# Distance to the site's neighbours and change in volume per atom for a set of point defects in crystals that contain germanium

The following table gathers 9 point defects in crystals that contain germanium, together with their distance to the site's neighbours and change in volume per atom as calculated at the PBEsol level in VASP 6.6.1.

```
crystal	crystal structure	defect	mean distance to neighbours (Å)	change in volume (%)
GeSb2Te4	R-3m	Si-doped, cell of 28 atoms	2.89	-1.488
GeS	R3m	12.5% Sb	2.77	2.882
Ti2Si3Ge	P2	25% Nb	2.71	0.952
Si4Ge7Sn	P3m1	Sb-doped, cell of 36 atoms	2.65	2.261
SiGe3Sn2	P3m1	Sb-doped, cell of 24 atoms	2.65	0.769
SiGeSn	Cm	Mg-doped, cell of 24 atoms	2.61	-0.573
LaCrGe3	P6_3/mmc	25% W	2.56	1.795
SiGe	R-3m	25% Al, −1% biaxial strain in the (0001) plane	2.48	3.142
MgGeN2	R3m	C-doped, cell of 28 atoms	2.01	0.460
```

The change in volume per atom and the distance to the site's neighbours do not appear to be related in any clear way for these crystals. The distance to the site's neighbours is largest for Si-doped GeSb2Te4, at 2.89 Å, and smallest for C-doped MgGeN2, at 2.01 Å.